The table summarizes the maximum gap near the Fermi level, distance to the site's neighbours and change in volume per atom computed for 10 point defects in crystals that contain zirconium, using the r2SCAN method as implemented in VASP 6.6.1.

| crystal | crystal structure | defect | max. gap near the Fermi level (eV) | mean distance to neighbours (Å) | change in volume (%) |
|---|---|---|---|---|---|
| ScZrAgS4 | Imma | Cl-doped, cell of 28 atoms | 0.987 | 2.76 | 0.27 |
| BaZrS3 | Pnma | 25% Bi | 1.130 | 2.70 | 2.92 |
| ZrO2 | P4_2/nmc | 25% P | 0.412 | 2.65 | 36.23 |
| Mg2Zr3O8 | P6_3mc | Bi-doped, cell of 26 atoms | 2.655 | 2.23 | 1.60 |
| ZrSiO4 | I4_1/amd | 25% Sc | 5.186 | 2.23 | 0.04 |
| Zr2HfTiO8 | C222 | 12.5% N | 1.309 | 2.13 | 1.60 |
| ZrTi2Pb3O9 | Pm | 11.1% N | 2.105 | 2.12 | 5.29 |
| Sr2ZrTiO6 | I4/m | N-doped, cell of 30 atoms | 2.032 | 2.07 | 0.71 |
| ZrHf3O8 | Amm2 | Nb-doped, cell of 24 atoms | 3.316 | 2.01 | -0.44 |
| Zr3HfO8 | Amm2 | Nb-doped, cell of 24 atoms | 3.316 | 2.00 | -0.76 |

As a general tendency, crystals whose change in volume per atom is larger have a smaller maximum gap near the Fermi level. This tendency is not followed by ZrTi2Pb3O9 with 11.1% N and Cl-doped ScZrAgS4. Although the change in volume per atom of ZrTi2Pb3O9 with 11.1% N is larger (5.29 % against 0.27 %), its maximum gap near the Fermi level of 2.105 eV is larger than the 0.987 eV of Cl-doped ScZrAgS4.